We calculate the elastic constant C33, elastic constant C11 and volume per atom of 12 crystals that contain platinum with PET-OMAD-S, using UPET, and collect the results below.

| crystal | structure | C33 (GPa) | C11 (GPa) | volume per atom (Å³) |
|---|---|---|---|---|
| Ba2NiPtS6 | P3m1 | 24.57 | 80.70 | 21.7 |
| Tl2Pt4P3I3 | P3m1 | 49.90 | 87.11 | 22.8 |
| MgGa3Pt | I4mm | 200.84 | 94.33 | 17.5 |
| Pd2PtBi3 | R-3c | 153.15 | 128.42 | 22.2 |
| Al4Pt | I4/mmm | 178.99 | 143.80 | 15.4 |
| PtBi | NiAs type | 197.07 | 144.12 | 22.6 |
| PdPtSbAs | P3m1 | 199.68 | 148.81 | 19.0 |
| Hg2Pt | P4/mmm | 191.79 | 155.44 | 21.7 |
| Pt2SnBi | P-6m2 | 230.14 | 159.76 | 21.3 |
| Pt6Si2Ge | P-62m | 229.51 | 234.54 | 14.6 |
| GaPt3 | I4/mcm | 297.83 | 325.77 | 14.7 |
| Co4CuPt3O8 | R-3m | 611.36 | 348.50 | 9.9 |

In general, where the elastic constant C33 is higher, the volume per atom is smaller. One exception is Pt2SnBi compared with Al4Pt. Its elastic constant C33 is higher (230.14 GPa against 178.99 GPa), while its volume per atom is larger (21.3 Å³ against 15.4 Å³).